**Computed surface energy and mean nearest-neighbour distance of selected films that contain tin**

For 10 films that contain tin, the table lists surface energy and mean nearest-neighbour distance as calculated at the r2SCAN level in the unnamed code.

```json
[
  {"crystal": "SnSiO4(010)", "crystal structure": "Cmmm", "film": "13.0 Å", "surface energy (J/m²)": 1.4, "mean nearest-neighbour distance (Å)": 1.84},
  {"crystal": "SiGeSnN4(010)", "crystal structure": "P2_1/m", "film": "7.9 Å", "surface energy (J/m²)": 2.0, "mean nearest-neighbour distance (Å)": 1.77},
  {"crystal": "CuSn4(110)", "crystal structure": "Ccce", "film": "5.6 Å", "surface energy (J/m²)": 0.3, "mean nearest-neighbour distance (Å)": 2.68},
  {"crystal": "PtSn4(001)", "crystal structure": "Ccce", "film": "6.4 Å", "surface energy (J/m²)": 0.6, "mean nearest-neighbour distance (Å)": 2.65},
  {"crystal": "Si2GeSnC2(100)", "crystal structure": "Imm2", "film": "7.8 Å", "surface energy (J/m²)": 1.7, "mean nearest-neighbour distance (Å)": 2.01},
  {"crystal": "Cu3AuSn4(10-10)", "crystal structure": "P-3m1", "film": "3.6 Å", "surface energy (J/m²)": 0.6, "mean nearest-neighbour distance (Å)": 2.58},
  {"crystal": "InSn(010)", "crystal structure": "C2/m", "film": "6.7 Å", "surface energy (J/m²)": 0.3, "mean nearest-neighbour distance (Å)": 3.15},
  {"crystal": "Sr2ZrSnO6(100)", "crystal structure": "P4/mbm", "film": "5.8 Å", "surface energy (J/m²)": 1.2, "mean nearest-neighbour distance (Å)": 2.08},
  {"crystal": "Ni3Sn2(001)", "crystal structure": "Pnma", "film": "16.4 Å", "surface energy (J/m²)": 1.3, "mean nearest-neighbour distance (Å)": 2.51},
  {"crystal": "SnSeS(110)", "crystal structure": "Imma", "film": "13.3 Å", "surface energy (J/m²)": 0.3, "mean nearest-neighbour distance (Å)": 2.58}
]
```

On the whole, the mean nearest-neighbour distance falls as the surface energy rises, though not for every pair. PtSn4(001) goes against this. Its surface energy is higher than that of SnSeS(110) (0.6 J/m² against 0.3 J/m²), yet its mean nearest-neighbour distance is larger (2.65 Å against 2.58 Å). Among the 3 entries that contain silicon, the surface energy averages 1.7 J/m². The remaining crystals average 0.7 J/m².